A comparison of formation energy and mean nearest-neighbour distance across crystals of space group Pmm2

Calculations with optB86b-vdW in VASP provide the formation energy and mean nearest-neighbour distance of 16 crystals of space group Pmm2, which are set out in the table below.

| crystal | formation energy (eV/atom) | mean nearest-neighbour distance (Å) |
|---|---|---|
| TaCd2SbAs4 | 0.12 | 2.57 |
| NbCd2SbAs4 | 0.10 | 2.57 |
| Fe3CoNi5Pd3 | -0.03 | 2.52 |
| TaAlCoCu | -0.06 | 2.45 |
| Fe3CoNi5Pt3 | -0.13 | 2.54 |
| HfAlCoCu | -0.17 | 2.47 |
| VWC2 | -0.18 | 2.15 |
| TiAlCoCu | -0.22 | 2.41 |
| WMoN2 | -0.43 | 2.17 |
| SnPbSeS | -0.56 | 2.88 |
| TaW2MoS8 | -1.06 | 2.42 |
| HfTi2MoN4 | -1.54 | 2.14 |
| HfTi2VN4 | -1.68 | 2.12 |
| HfTi2TaN4 | -1.72 | 2.16 |
| Sr2TiSnO6 | -2.93 | 2.11 |
| Ba2TiSnO6 | -2.94 | 2.14 |

As a rough tendency, rather than a strict rule, the mean nearest-neighbour distance is larger for those crystals whose formation energy is higher. An exception can be seen in TaAlCoCu compared with SnPbSeS, since TaAlCoCu has a higher formation energy (-0.06 eV/atom as opposed to -0.56 eV/atom) but a smaller mean nearest-neighbour distance (2.45 Å as opposed to 2.88 Å). The largest mean nearest-neighbour distance in the table is found for SnPbSeS, namely 2.88 Å, and the smallest for Sr2TiSnO6, namely 2.11 Å.